**Calculated effective hole mass and band gap for crystals that contain magnesium**

The 14 crystals that contain magnesium in the following table were each treated with r2SCAN in GPAW 26.7.0, and the table shows the calculated effective hole mass and band gap.

| crystal | hole mass (mₑ) | band gap (eV) |
|---|---|---|
| Ca2Mg4Bi3P (P3m1) | 0.2 | 1.0 |
| Mg2Cd2HgTe2Se3 (P1) | 0.3 | 1.4 |
| Mg3Zn2CdTe6 (Pm) | 0.3 | 1.8 |
| Mg5Cd6HgTe6S6 (P31m) | 0.4 | 0.9 |
| MgZnTeSe (P3m1) | 0.4 | 1.0 |
| MgZn3Cd4O8 (Pm) | 0.5 | 0.7 |
| CaMgTe4 (P2_1/c) | 0.6 | 1.7 |
| Mg2ZnCdSe2S2 (Cm) | 0.6 | 1.1 |
| Mg3Zn2CdS6 (Pm) | 0.6 | 2.7 |
| Mg3Zn2Cd5Se4S6 (P1) | 0.7 | 1.8 |
| CsKMgTe2 (P-4m2) | 1.3 | 1.8 |
| Sr2MgPb2O7 (P-42_1m) | 1.3 | 1.8 |
| MgCdWGeO6 (R3) | 1.9 | 1.9 |
| CaMgMn3O8 (Cm) | 5.2 | 2.0 |

There is a general tendency for the effective hole mass to rise with the band gap: a larger band gap mostly goes with a larger effective hole mass. Mg3Zn2CdTe6 and Mg2ZnCdSe2S2 go against this tendency. The band gap is larger for Mg3Zn2CdTe6 (1.8 eV) than for Mg2ZnCdSe2S2 (1.1 eV), whereas the effective hole mass of Mg3Zn2CdTe6, 0.3 mₑ, is smaller than that of Mg2ZnCdSe2S2, 0.6 mₑ. The mean effective hole mass is 2.2 mₑ among the 4 crystals that contain oxygen and 0.5 mₑ among the remainder. The effective hole mass ranges from 0.2 mₑ for Ca2Mg4Bi3P to 5.2 mₑ for CaMgMn3O8.